**Crystals of space group I-4m2 that contain tin compared by density, mean nearest-neighbour distance and formation energy**

Using UPET with PET-OMat-S, we calculated the density, mean nearest-neighbour distance and formation energy of 9 crystals of space group I-4m2 that contain tin. Here are the numbers.

```
crystal	density (g/cm³)	mean nearest-neighbour distance (Å)	formation energy (eV/atom)
Si4GeSn	3.63	2.43	0.09
Si3Ge5Sn2	4.57	2.50	0.07
SnAs2Se4	5.55	2.70	-0.08
In2SnSe4	5.73	2.70	-0.39
Mo3Ge5Sn2	6.07	2.55	0.53
SnC	6.38	2.09	1.22
SnBi2Te4	6.89	3.12	-0.14
Ta2Ge2SnC	8.07	2.36	0.25
SnBi	8.57	3.23	0.04
```

Crystals with a higher formation energy tend to have a smaller mean nearest-neighbour distance, though not in every case. The trend does not hold for SnBi and In2SnSe4. The formation energy is 0.04 eV/atom for SnBi and −0.39 eV/atom for In2SnSe4, while the mean nearest-neighbour distance is 3.23 Å for SnBi, which is larger than the 2.70 Å of In2SnSe4. The formation energy is highest for SnC (1.22 eV/atom) and lowest for In2SnSe4 (−0.39 eV/atom).